**Computed maximum zone-centre phonon frequency without LO shift, Young's modulus and bulk modulus for crystals that contain tin**

We calculated the maximum zone-centre phonon frequency without LO shift, Young's modulus and bulk modulus of 14 crystals that contain tin with PBEsol, running the calculations in the unnamed code. The table gathers the results. The mean atomic mass is listed for convenience. It is taken from the formula, not from the calculations.

```
crystal,"max. phonon at Γ, no LO shift (cm⁻¹)",mean atomic mass (u),Young's modulus (GPa),bulk modulus (GPa)
Si14SnC (P-42m),616.1,32.7,143.29,97
Mg3ZnSn2O8 (R-3m),694.6,36.0,162.69,154
SnO2 (Pbca),734.1,50.2,189.29,166
Si5Ge6Sn (C2),401.4,57.9,126.07,75
Ba3ZrSn2O9 (P4/mmm),714.3,59.0,240.32,155
ZrHfSn2O6 (R3m),783.6,60.3,132.36,124
Sn3P2N2 (P2_1/m),757.9,63.7,83.28,56
Sr2CaGa3Sn3H3 (R3),1216.8,65.3,80.44,45
MgSnSe3 (R-3),251.5,76.0,56.69,58
Ag2SnSeS2 (Cmc2_1),346.7,79.6,37.64,57
ZnSnTe2 (Cm),147.9,109.8,53.34,46
AgPd2Sn (Heusler),174.0,109.9,69.54,156
ZrHfSn (P-62m),221.6,129.5,146.41,121
HgSnPb2Te4 (P4/mmm),116.2,155.5,49.09,46
```

Of all the crystals listed, SnO2 has the highest bulk modulus and Sr2CaGa3Sn3H3 the lowest bulk modulus, with 166 GPa and 45 GPa. A crystal with a higher Young's modulus will, more often than not, also have a higher bulk modulus. Not every pair follows this rule. Si14SnC has a higher Young's modulus than AgPd2Sn (143.29 GPa against 69.54 GPa), yet its bulk modulus is lower: 97 GPa against 156 GPa. If we take only the crystals that contain oxygen, there are 4 of them, and their mean bulk modulus is 150 GPa. The remaining ones come to 76 GPa.